The table below lists Young's modulus, bulk modulus and lattice parameter a for 6 crystals of space group P31m that contain palladium. These are calculated values, obtained with EAM using LAMMPS.

| crystal | Young's modulus (GPa) | bulk modulus (GPa) | a (Å) |
|---|---|---|---|
| Fe3Co3NiPd2 | 129.6 | 153.65 | 4.485 |
| FeCo3Ni3Pd5 | 130.8 | 158.93 | 4.575 |
| FeCoNiPd | 124.4 | 151.85 | 4.489 |
| Fe2Co3Ni3Pd | 148.2 | 156.58 | 4.409 |
| FeCo3Ni3Pd2 | 147.4 | 157.85 | 4.474 |
| Fe3Co3Ni2Pd | 131.8 | 150.54 | 4.413 |

If you compare Young's moduli and lattice parameters a, the crystals with the higher Young's moduli mostly have the smaller lattice parameters a. FeCo3Ni3Pd5 goes against this. Its Young's modulus is higher than that of Fe3Co3NiPd2 (130.8 GPa against 129.6 GPa), yet its lattice parameter a is larger (4.575 Å against 4.485 Å). Of all the entries, FeCo3Ni3Pd5 comes out with the largest lattice parameter a (4.575 Å) and Fe2Co3Ni3Pd with the smallest (4.409 Å).